Films with (010) faces compared by work function, net spin moment per atom and mean nearest-neighbour distance

For 11 films with (010) faces, the work function, net spin moment per atom and mean nearest-neighbour distance were computed at the PBE level with the unnamed code. The table gives the results.

| crystal | crystal structure | film | work function (eV) | net moment per atom (μB) | mean nearest-neighbour distance (Å) |
|---|---|---|---|---|---|
| Al6CoIr5(010) | Cmmm | 12.7 Å | 4.99 | 0.0 | 2.528 |
| Fe5Co(010) | Cmmm | 6.0 Å | 4.84 | 2.5 | 2.443 |
| FeB(010) | Pnma | 7.4 Å | 4.80 | 0.6 | 1.932 |
| CrAs(010) | Pnma | 7.2 Å | 4.75 | 1.3 | 2.461 |
| MnZnPd4(010) | P2_1/m | 4.1 Å | 4.70 | 0.8 | 2.577 |
| CrSb2(010) | Pnnm | 13.8 Å | 4.65 | 1.0 | 2.731 |
| CoNi2Pd(010) | C2/m | 3.9 Å | 4.50 | 1.0 | 2.398 |
| VFeB2(010) | Amm2 | 9.0 Å | 4.43 | 0.4 | 1.952 |
| TiNi4Si2Ge(010) | – | 12 Å, Ti at the surface | 4.11 | 0.0 | 2.339 |
| Na2CoRuO4(010) | C2/m | 7.6 Å | 3.39 | 0.6 | 2.041 |
| KEuAl2Au2(010) | Cm | 4.9 Å | 2.35 | 1.2 | 2.795 |

In these data, the work function does not follow the net spin moment per atom in any clear way.